## Data on crystals of four elements: Poisson's ratio, Debye temperature and volume per atom

The table lists the Poisson's ratio, Debye temperature and volume per atom of 16 crystals of four elements, calculated with GFN1-xTB in tblite.

```
crystal,Poisson's ratio,elastic Debye temperature (K),volume per atom (Å³)
Si4GePbN8 (F-43m),0.2122,724.46,10.1
SiGe7Sn2C10 (C2),0.2455,588.89,12.4
Si3Ge2PbC6 (P31m),0.2457,619.96,12.4
Si4Ge2PbC3 (I-4m2),0.2756,467.12,16.3
Al2Ga3InP6 (C2),0.2827,380.31,22.5
Al2Ga2As3P (Fmm2),0.2877,324.12,22.5
Al6GaBP8 (F-43m),0.2904,470.52,20.4
AlGa3In2P6 (Pm),0.2997,340.62,23.2
Al5GaAs5P (Pmm2),0.3023,332.42,21.9
Al5InAs2P4 (Cm),0.3027,357.32,22.2
AlGa2In2P5 (C2),0.3029,336.34,23.5
AlGa2In3P6 (P31m),0.3052,323.70,23.9
GaInAsP (Pmm2),0.3285,260.82,24.6
Al2Ga2SbAs3 (Cmm2),0.3330,254.84,23.9
HfSi4GeN8 (P1),0.3587,491.63,11.3
GaIn5BiP5 (Pmm2),0.3623,214.81,27.8
```

At 27.8 Å³, the volume per atom of GaIn5BiP5 is the largest in the table. The smallest is that of Si4GePbN8, at 10.1 Å³. Crystals with a higher Debye temperature mostly have a smaller volume per atom.

Al2Ga3InP6 and Al5GaAs5P go against this tendency. The Debye temperature of Al2Ga3InP6 is higher (380.31 K against 332.42 K), yet its volume per atom is larger: 22.5 Å³ against 21.9 Å³. The mean volume per atom is 12.5 Å³ for the 5 crystals that contain germanium and 23.3 Å³ for the others.

These results do not establish that every listed crystal can be synthesized. Some are known only from calculations.